Films that contain silicon and their ionisation energy and band gap

We consider here 11 films that contain silicon, whose ionisation energy and band gap were computed with HSE06@PBE in GPAW and are listed in the table that follows. The crystal structures had previously been relaxed with PBE.

| crystal | crystal structure | film | ionisation energy (eV) | band gap (eV) |
|---|---|---|---|---|
| SiO2(0001) | P3_221 | 7.4 Å | 9.8 | 5.41 |
| MgSiO3(11-20) | R3c | 9.8 Å | 7.8 | 5.25 |
| MgSiN2(010) | Pna2_1 | 6.5 Å | 6.3 | 3.90 |
| Si3Ge(11-20) | R3m | 5.9 Å, H-capped | 5.2 | 2.15 |
| SiGe(001) | Pmma | 11.2 Å, H-capped | 5.2 | 1.78 |
| SiGe3(11-20) | R3m | 6.0 Å, H-capped | 5.0 | 2.01 |
| Si4Ge(100) | C2/m | 16.9 Å, H-capped | 5.0 | 1.50 |
| Si2Ge3Sn(100) | Pmn2_1 | 8.2 Å, H-capped | 5.0 | 1.85 |
| Si7Ge(010) | Cmm2 | 14.2 Å, H-capped | 4.7 | 1.05 |
| SiGe5(010) | Imm2 | 18.2 Å, H-capped | 4.7 | 1.03 |
| SiGe2(001) | Cmcm | 13.1 Å, H-capped | 4.6 | 0.91 |

In most cases, the crystal with the larger band gap of a given pair is also the one with the higher ionisation energy. Compare SiGe3(11-20) with SiGe(001): the band gap is larger for SiGe3(11-20) (2.01 eV, against 1.78 eV), whereas the ionisation energy is lower (5.0 eV, against 5.2 eV).

The ionisation energy is highest for SiO2(0001), with 9.8 eV, and lowest for SiGe2(001), with 4.6 eV. If one separates the 8 crystals that contain germanium from the others, the mean ionisation energy is 4.9 eV in the first group and 8.0 eV in the second.